The table below lists the formation energy, mean nearest-neighbour distance and density of 12 crystals of space group Immm. All values were calculated with MACE-MPA-0 in MACE.

| crystal | formation energy (eV/atom) | mean nearest-neighbour distance (Å) | density (g/cm³) |
|---|---|---|---|
| Ta2Nb3C5 | -0.59 | 2.24 | 10.26 |
| ZrHf3O8 | -3.65 | 2.10 | 8.10 |
| V3GeS8 | -0.54 | 2.31 | 3.70 |
| Ge2PbTe3 | -0.18 | 3.03 | 6.78 |
| VPt2 | -0.54 | 2.71 | 16.61 |
| Sr2CuO3 | -2.22 | 2.16 | 5.31 |
| MgZn2Se3 | -0.69 | 2.68 | 5.48 |
| BaMg2O3 | -2.72 | 2.18 | 4.74 |
| Zn2SnSe3 | -0.39 | 2.70 | 6.10 |
| K2ZnO2 | -1.28 | 2.28 | 3.20 |
| Zr2TiN3 | -1.70 | 2.22 | 6.58 |
| MgPb2TeSe2 | -0.66 | 2.97 | 6.94 |

Crystals with a larger mean nearest-neighbour distance generally also had a higher formation energy. This did not hold for MgPb2TeSe2 and V3GeS8. The mean nearest-neighbour distance of MgPb2TeSe2, 2.97 Å, exceeded that of V3GeS8, 2.31 Å, but the formation energy of MgPb2TeSe2 was lower, at -0.66 eV/atom against -0.54 eV/atom. Of the crystals in the table, Ge2PbTe3 had the largest mean nearest-neighbour distance, at 3.03 Å, and ZrHf3O8 the smallest, at 2.10 Å.